# Single layers: effective electron mass and minimum direct gap

For each of 7 single layers, the effective electron mass and minimum direct gap were calculated with LDA in GPAW and entered in the table below. Before these calculations, all structures were relaxed with PBE.

\begin{tabular}{lrr}
\hline
crystal & electron mass (mₑ) & minimum direct gap (eV) \\
\hline
Bi5SbSe9 & 0.105 & 0.862 \\
Bi5SbTe9 & 0.085 & 1.036 \\
ZrTiPtS6 & 1.754 & 1.086 \\
InGeBiTe4 & 0.236 & 0.656 \\
Bi5SbS9 & 0.146 & 0.987 \\
ZrTiSnS6 & 0.481 & 0.745 \\
ZrHfTiS6 & 0.515 & 0.945 \\
\hline
\end{tabular}

The minimum direct gap and the effective electron mass show no evident connection here. ZrTiPtS6 shows the largest effective electron mass in the table (1.754 mₑ), Bi5SbTe9 the smallest (0.085 mₑ).